# Elastic constant C11, Poisson's ratio and Debye temperature across crystals of space group I4_1md

The table lists 7 crystals of space group I4_1md with their elastic constant C11, Poisson's ratio and Debye temperature. I calculated all values with SevenNet-l3i5 in SevenNet 0.13.0.

| crystal | C11 (GPa) | Poisson's ratio | elastic Debye temperature (K) |
|---|---|---|---|
| LaAlGe | 111.36 | 0.305 | 287.58 |
| HfNbO4 | 397.98 | 0.353 | 440.76 |
| SiCO4 | 313.91 | 0.313 | 778.10 |
| TaAs | 286.38 | 0.330 | 314.65 |
| TiSiO4 | 419.03 | 0.279 | 848.50 |
| CrFeB2 | 364.89 | 0.302 | 697.91 |
| InIrO4 | 338.30 | 0.370 | 370.22 |

I see a tendency for a higher elastic constant C11 to go with a higher Debye temperature. It is not without exceptions. Compare HfNbO4 with SiCO4: HfNbO4 has the higher elastic constant C11 (397.98 GPa versus 313.91 GPa), but a Debye temperature (440.76 K) that is lower than that of SiCO4 (778.10 K). TiSiO4 has the highest elastic constant C11 here (419.03 GPa), while LaAlGe has the lowest (111.36 GPa). For the 4 entries that contain oxygen, the mean elastic constant C11 comes to 367.31 GPa. For the others it is 254.21 GPa.